Worked example: ionisation energy and mean nearest-neighbour distance of films that contain nitrogen

The ionisation energy and mean nearest-neighbour distance of 15 films that contain nitrogen were calculated with r2SCAN in VASP, and the results are collected in the following table.

| crystal | crystal structure | film | ionisation energy (eV) | mean nearest-neighbour distance (Å) |
|---|---|---|---|---|
| BN(10-10) | wurtzite | 8.8 Å | 6.54 | 1.50 |
| Si2N2O(110) | Cmc2_1 | 9.4 Å | 6.91 | 1.65 |
| AlGa2N3(100) | Cmc2_1 | 4.7 Å | 5.70 | 1.85 |
| Ga3AlN4(010) | Cm | 6.3 Å | 6.06 | 1.86 |
| Ti2N2O(010) | Cc | 5.1 Å | 6.09 | 1.87 |
| AlN(10-10) | P6_3/mmc | 11.4 Å | 4.80 | 1.88 |
| AlGaPN(11-20) | P3m1 | 3.5 Å | 5.79 | 1.92 |
| Ga2AsN(11-20) | P3m1 | 3.6 Å | 5.54 | 1.98 |
| Hf2N2O(101) | I4/mmm | 11.2 Å | 5.19 | 2.00 |
| NbN(110) | I4_1md | 5.1 Å | 2.96 | 2.11 |
| Sr4MgZnN4(100) | Cmmm | 10.8 Å | 3.17 | 2.16 |
| Sc3In2N5(010) | Immm | 4.5 Å | 4.03 | 2.19 |
| In2AsN(100) | Pmn2_1 | 5.8 Å | 5.32 | 2.23 |
| YScInN3(010) | Imm2 | 9.5 Å | 3.95 | 2.28 |
| La2BiN(100) | P4/nmm | 4.8 Å | 3.23 | 2.48 |

- The ionisation energy ranges from 2.96 eV for NbN(110) up to 6.91 eV for Si2N2O(110).
- Broadly speaking, the crystals with a larger mean nearest-neighbour distance are those with a lower ionisation energy, though the link is a tendency rather than a rule.
- In2AsN(100) and NbN(110) go against this tendency. In2AsN(100) has the larger mean nearest-neighbour distance (2.23 Å against 2.11 Å), yet its ionisation energy is higher: 5.32 eV against 2.96 eV.
- For the 3 crystals that contain oxygen, the ionisation energy averages 6.06 eV, whereas the remaining crystals have a mean of 4.76 eV.